I ran PW91 calculations in GPAW for 9 crystals that contain titanium, and the table gives their density of states near the Fermi level and maximum atomic spin moment. Before these calculations, I relaxed the crystal structures with PBE.

```
crystal	DOS within 0.2 eV of the Fermi level (states/eV per atom)	max. spin moment of an atom (μB)
TiIn3O6 (R3)	0.4	0.145
LaTiRuSnO6 (F-43m)	0.3	0.679
TiGa3O6 (R3)	0.4	0.670
HfTiCoSi2 (I-4m2)	0.8	0.756
TiAl3O6 (R3)	0.4	0.785
TiVO4 (I-4m2)	0.6	0.943
TiCo4W (F-43m)	1.6	0.408
TiVCrN3 (P3m1)	0.5	2.274
ZrTiCoSi2 (I-4m2)	0.9	0.737
```

I see no clear connection between the maximum atomic spin moment and the density of states near the Fermi level of these crystals. Along TiAl3O6 0.785 μB, TiGa3O6 0.670 μB, TiIn3O6 0.145 μB, where one element moves down its group, the maximum atomic spin moment falls step by step.